Below are 9 films with (11-20) faces. For each, electron affinity, minimum direct gap and ionisation energy were calculated with HSE03, using VASP. The crystal structures were relaxed beforehand with r2SCAN, a different method.

| crystal | crystal structure | film | electron affinity (eV) | minimum direct gap (eV) | ionisation energy (eV) |
|---|---|---|---|---|---|
| Ge4SnTe4Se(11-20) | R3m | 8.4 Å | 4.01 | 1.19 | 5.0 |
| Al2In3As5(11-20) | R3m | 8.4 Å | 3.76 | 1.69 | 5.4 |
| ZnHgTeSe(11-20) | P3m1 | 12.9 Å | 4.43 | 1.26 | 5.7 |
| Hg2TeSe(11-20) | R3m | 6.9 Å | 4.28 | 1.17 | 5.5 |
| MgZnO2(11-20) | R3m | 4.8 Å | 3.07 | 3.31 | 6.4 |
| AlGaPN(11-20) | P3m1 | 5.2 Å | 3.91 | 2.05 | 5.7 |
| InSb(11-20) | wurtzite | 4.6 Å | 3.50 | 1.82 | 5.3 |
| ScGaN2(11-20) | P3m1 | 10.1 Å | 2.12 | 2.70 | 4.8 |
| Cd2PCl(11-20) | P3m1 | 6.4 Å | 3.96 | 1.72 | 5.7 |

Where the electron affinity is larger, the minimum direct gap is mostly smaller. ZnHgTeSe(11-20) does not follow this. Its electron affinity is larger than that of Ge4SnTe4Se(11-20), 4.43 eV against 4.01 eV. Yet its minimum direct gap is larger: 1.26 eV against 1.19 eV.